# Crystals that contain tellurium, with calculated band gap and elastic constant C11

Calculated data: band gap and elastic constant C11 of 14 crystals that contain tellurium. Method: PBE. Program: CP2K.

```
crystal       structure  band gap (eV)  C11 (GPa)
TiRuTe     half-Heusler            0.8      218.9
Y2Te2O            P-6m2            0.6       98.0
SnPb3Te4         P4/mmm            0.3       75.0
TiOsTe     half-Heusler            0.3      240.7
Zn2TeS              R3m            0.2       90.3
Bi2TeO2          I4/mmm            0.0      129.5
TiWTe8             P422            0.0       70.4
WSnTe8             P422            0.0       45.9
ZnCdHgTe3          P3m1            0.0       59.9
CdSnTeS             R3m            0.0       64.6
GaAuTe2             R3m            0.0       65.1
ScAuTe2             R3m            0.0       38.2
ZrWTe8             P422            0.0       69.9
CdHg2Te3           P3m1            0.0       54.7
```

The elastic constant C11 follows the band gap in most cases. A larger band gap tends to mean a higher elastic constant C11. An example that breaks the trend is SnPb3Te4, whose band gap of 0.3 eV is larger than the 0.0 eV of Bi2TeO2, but whose elastic constant C11 of 75.0 GPa is lower than the 129.5 GPa of Bi2TeO2. Elastic constant C11 ranges from 38.2 GPa for ScAuTe2 to 240.7 GPa for TiOsTe. The mean elastic constant C11 is 176.7 GPa over the 3 crystals that contain titanium. Over the others it is 71.9 GPa.